A table of elastic constant C12 and volume per atom for crystals of space group R3m that contain palladium

We report the elastic constant C12 and volume per atom of 9 crystals of space group R3m that contain palladium, calculated at the PET-OMat-S level with UPET.

| crystal | C12 (GPa) | volume per atom (Å³) |
|---|---|---|
| FeCo2Pd2 | 125 | 13.038 |
| Fe2CoPd | 133 | 12.658 |
| FeCoNiPd | 115 | 12.355 |
| CuAgPdSn | 107 | 16.782 |
| Mn2NiPdSb2 | 79 | 18.660 |
| AgAu4PdSn2 | 95 | 19.107 |
| InPd2BiSb2 | 69 | 24.410 |
| AgPdPt4Sn2 | 149 | 17.164 |
| ScTaPd2Pb2 | 82 | 21.984 |

Crystals with a higher elastic constant C12 tend to have a smaller volume per atom. For AgPdPt4Sn2 and FeCoNiPd the pattern is reversed: AgPdPt4Sn2 leads in elastic constant C12 (149 GPa against 115 GPa), yet its volume per atom is larger (17.164 Å³ against 12.355 Å³). The elastic constant C12 is highest for AgPdPt4Sn2 (149 GPa) and lowest for InPd2BiSb2 (69 GPa).